For 10 crystals of space group C2/m, the table gives the volume per atom and density as calculated with PBEsol in GPAW. Only the mean atomic mass derives from the formula itself, not from the calculations.

```
crystal       volume per atom (Å³)  density (g/cm³)  mean atomic mass (u)
CoCuAu2                       14.5             14.8                 129.1
Cu2PtRh                       13.1             13.5                 106.3
Cu6Ag                         12.2              9.5                  69.9
YHf                           25.5              8.7                 133.7
Zr2HfCo6Si6                   13.2              7.4                  58.9
HfGe3O8                       10.2              7.1                  43.7
WSnTe3Se                      30.1              7.0                 127.4
Y4HfTi2SnO14                  12.1              6.1                  44.2
Ge7Se5S2                      20.7              5.5                  69.1
Co3NiSi8                      12.7              5.0                  38.3
```

The largest volume per atom belongs to WSnTe3Se, with 30.1 Å³. At the other end, the volume per atom of HfGe3O8 is smallest, with 10.2 Å³. A larger volume per atom largely goes together with a higher mean atomic mass, though not for every pair of crystals.

Zr2HfCo6Si6 departs from this trend: its volume per atom is larger than that of Cu6Ag (13.2 Å³ against 12.2 Å³), yet its mean atomic mass is lower (58.9 u against 69.9 u). Close agreement in volume per atom, 13.1 Å³ for Cu2PtRh and 13.2 Å³ for Zr2HfCo6Si6, comes with a clear difference in mean atomic mass, 106.3 u and 58.9 u.

The results do not reveal which of these crystals can be produced. Several of them remain purely theoretical.